Table of band gap, density and volume per atom for crystals that contain magnesium

For 19 crystals that contain magnesium, the band gap, density and volume per atom were calculated with PBE using VASP. The results are given in the table. Unlike the other columns, the mean atomic mass was derived from the formula.

\begin{tabular}{lrrrrr}
\hline
crystal & structure & band gap (eV) & density (g/cm³) & volume per atom (Å³) & mean atomic mass (u) \\
\hline
MgTiPd2 & P4/mmm & 0.000 & 7.2 & 16.33 & 71.25 \\
MgAlAg2 & Heusler & 0.000 & 6.4 & 17.34 & 66.76 \\
Mg2ZnCdSn4O12 & Pm & 1.370 & 6.3 & 11.76 & 44.66 \\
MgZnIN & R3m & 0.000 & 5.5 & 17.56 & 57.65 \\
Mg2CdHgTe4 & Cm & 0.888 & 5.1 & 35.47 & 109.00 \\
MgNiO2 & P3m1 & 0.659 & 5.0 & 9.47 & 28.75 \\
MgCoO2 & Pmmm & 0.000 & 5.0 & 9.49 & 28.81 \\
MgMnTe2 & P-4m2 & 1.723 & 4.3 & 32.64 & 83.61 \\
Mg6HgTe7 & R3m & 0.809 & 4.2 & 34.80 & 88.54 \\
Ca2MgMoO6 & I4/m & 2.369 & 4.2 & 11.84 & 29.64 \\
MgZnCdS2O & Cmc2\_1 & 1.143 & 4.1 & 19.00 & 47.04 \\
BaMgAs & I4/mmm & 0.000 & 4.0 & 32.55 & 78.85 \\
Mg2AsI & P3m1 & 1.501 & 3.8 & 27.27 & 62.61 \\
Mg2Zn3Cd2S7 & R3m & 1.506 & 3.6 & 22.66 & 49.57 \\
MgAl2As2 & R-3m & 0.000 & 3.5 & 21.93 & 45.62 \\
CaMgO2 & Fd-3m & 3.973 & 3.4 & 11.82 & 24.10 \\
BaMg2P2 & P-3m1 & 1.135 & 3.2 & 25.40 & 49.58 \\
Mg2Zn & P-62m & 0.000 & 3.2 & 19.68 & 38.00 \\
Mg2SeS & Pmc2\_1 & 2.901 & 2.7 & 24.89 & 39.91 \\
\hline
\end{tabular}

With 35.47 Å³, the volume per atom of Mg2CdHgTe4 is the largest in the set. With 9.47 Å³, that of MgNiO2 is the smallest. In general, the mean atomic mass is higher where the volume per atom is larger. Although the volume per atom of Mg2SeS (24.89 Å³) is larger than that of MgTiPd2 (16.33 Å³), the mean atomic mass of Mg2SeS (39.91 u) is lower than that of MgTiPd2 (71.25 u). The 3 crystals that contain tellurium have a mean volume per atom of 34.30 Å³, compared with 18.69 Å³ for the others. The slight overestimate of volumes that is usual for PBE leads to densities slightly below measured ones.